Table of band gap and energy above the bulk for single layers

For 12 single layers, the band gap and energy above the bulk were calculated with PBE+D3(BJ), using GPAW. The table collects the results.

```
crystal      band gap (eV)  energy above the bulk (J/m²)
NbMo2Se3S3             0.0                         0.612
HfTaTe2S2              0.0                         0.550
HfTaSe2S2              0.0                         0.510
HfNbS4                 0.0                         0.500
BiSb7Te12              0.8                         0.470
Ta2NiS5                0.0                         0.464
Sb6Te8S                0.6                         0.441
Ga2In4TeSe5            1.1                         0.312
ZrTiI2N2               0.5                         0.304
Ga3InSe4               1.8                         0.297
Al2TeSe                1.6                         0.284
InBr3                  2.9                         0.183
```

There is a tendency for the band gap to be smaller in crystals whose energy above the bulk is higher. BiSb7Te12 and ZrTiI2N2 go against the tendency. With 0.470 J/m² against 0.304 J/m², the energy above the bulk of BiSb7Te12 is higher, while its band gap, 0.8 eV, is larger than that of ZrTiI2N2, 0.5 eV.

The energy above the bulk ranges from 0.183 J/m² for InBr3 to 0.612 J/m² for NbMo2Se3S3. The 6 crystals that contain sulfur have a mean energy above the bulk of 0.513 J/m², the others one of 0.308 J/m².